Computed band gaps of crystals of space group P3m1

The values of band gaps below were calculated, not measured. They cover 9 crystals of space group P3m1 and were obtained with HSE06 in VASP 6.6.1. Before these calculations, the structures had been relaxed with PBEsol. The mean atomic mass column is derived from the formula alone.

```
crystal    mean atomic mass (u)  band gap (eV)
MgSiN2                       20           2.88
Al2GaP3                      36           2.25
Al2GaAs3                     58           1.99
MgZn2TeS2                    58           1.51
Al2GaSb3                     81           1.28
CuSbS2                       62           0.85
CdHgO2                       86           0.00
AlGa3SbN3                    50           0.00
Al2GaSb2N                    64           0.00
```

As a tendency, a higher mean atomic mass goes with a smaller band gap. One exception involves Al2GaSb3 and AlGa3SbN3. Of the two, Al2GaSb3 has the higher mean atomic mass, 81 u to 50 u. Its band gap, at 1.28 eV, is larger than the 0.00 eV of AlGa3SbN3. The band gap decreases steadily along Al2GaP3 2.25 eV, Al2GaAs3 1.99 eV, Al2GaSb3 1.28 eV. Only one element changes, going down its group.